### Crystals of three elements: elastic constant C13 and elastic constant C44

The table lists the elastic constant C13 and elastic constant C44 of 11 crystals of three elements, calculated with PBE in the unnamed plane-wave code.

| crystal | C13 (GPa) | C44 (GPa) |
|---|---|---|
| LiZnC12 (P6/mmm) | -0.17 | 0.10 |
| In4SbAs3 (P3m1) | 23.81 | 18.82 |
| MgGa2As2 (R-3m) | 29.65 | 25.50 |
| Al5GaAs6 (P31m) | 30.19 | 32.01 |
| ZrGeN2 (R-3m) | 76.89 | 71.72 |
| MgHfO3 (P4/mbm) | 81.93 | 12.14 |
| ZnCuO2 (P3m1) | 93.12 | 24.94 |
| MoSiC2 (P3m1) | 117.95 | 76.80 |
| HfGeO4 (I4_1/a) | 126.95 | 70.08 |
| Zr3Ta2C5 (R-3m) | 148.34 | 208.11 |
| PdPtSi (P-62m) | 164.14 | 89.39 |

The elastic constant C44 is mostly higher where the elastic constant C13 is higher, though not in every case. MgHfO3 and MgGa2As2 run against this tendency: MgHfO3 has the higher elastic constant C13 (81.93 GPa against 29.65 GPa), yet its elastic constant C44 is lower (12.14 GPa against 25.50 GPa). The tendency also fails for ZnCuO2 relative to Al5GaAs6. With a higher elastic constant C13 of 93.12 GPa compared with 30.19 GPa, ZnCuO2 nevertheless shows a lower elastic constant C44, 24.94 GPa against 32.01 GPa. The elastic constant C44 ranges from 0.10 GPa for LiZnC12 to 208.11 GPa for Zr3Ta2C5. The mean elastic constant C44 is 95.00 GPa among the 3 crystals that contain carbon and 43.08 GPa among the others.